For 6 crystals that contain mercury, the density and mean nearest-neighbour distance given below were calculated with PET-OMat-S using UPET 0.3.1. Unlike the other columns, the mean atomic mass derives from the formula rather than from the calculations.

| crystal | structure | density (g/cm³) | mean atomic mass (u) | mean nearest-neighbour distance (Å) |
|---|---|---|---|---|
| CaHg3 | Cu3Au type | 10.2 | 160.5 | 3.333 |
| HgSbSe2 | R-3m | 7.5 | 120.1 | 2.952 |
| Y2ZnHg | Heusler | 7.5 | 110.9 | 3.171 |
| Zn3Hg3P4 | P-43m | 7.0 | 92.2 | 2.588 |
| Cd2HgSe3 | I-4m2 | 6.1 | 110.4 | 2.693 |
| Mg3HgTe2S2 | P3m1 | 4.2 | 74.1 | 2.597 |

Crystals with a higher mean atomic mass generally have a higher density as well. One departure from the trend concerns Cd2HgSe3 and Zn3Hg3P4. The mean atomic mass is 110.4 u for Cd2HgSe3 and 92.2 u for Zn3Hg3P4, while the density is 6.1 g/cm³ and 7.0 g/cm³ respectively, so the density of Cd2HgSe3 is lower. The lower density of Cd2HgSe3 compared with Zn3Hg3P4 follows entirely from its larger volume per atom, 30.21 Å³ against 21.95 Å³, which outweighs its heavier atoms.